I ran PBE calculations in VASP for 7 crystals of space group P4_2/mnm and collected their Debye temperature, lattice parameter c and formation energy in the table below.

```
crystal  elastic Debye temperature (K)  c (Å)  formation energy (eV/atom)
HfO2                            480.23  3.224                      −3.546
TiO2                            772.81  2.968                      −3.040
SiO2                           1145.80  2.693                      −2.617
SnO2                            508.48  3.243                      −1.643
GeO2                            701.61  2.908                      −1.613
ZnO                             366.50  3.287                      −1.414
Li3AgO3                         444.93  3.586                      −1.359
```

I find the highest Debye temperature for SiO2, 1145.80 K, and the lowest Debye temperature for ZnO, 366.50 K. The data show an inverse link between Debye temperature and lattice parameter c, although some crystals may not follow it. One exception is TiO2: its Debye temperature is higher than that of GeO2 (772.81 K against 701.61 K), yet its lattice parameter c is larger (2.968 Å against 2.908 Å). In SiO2 1145.80 K, GeO2 701.61 K, SnO2 508.48 K, where a single element is replaced by the next one down its group each time, the Debye temperature decreases throughout.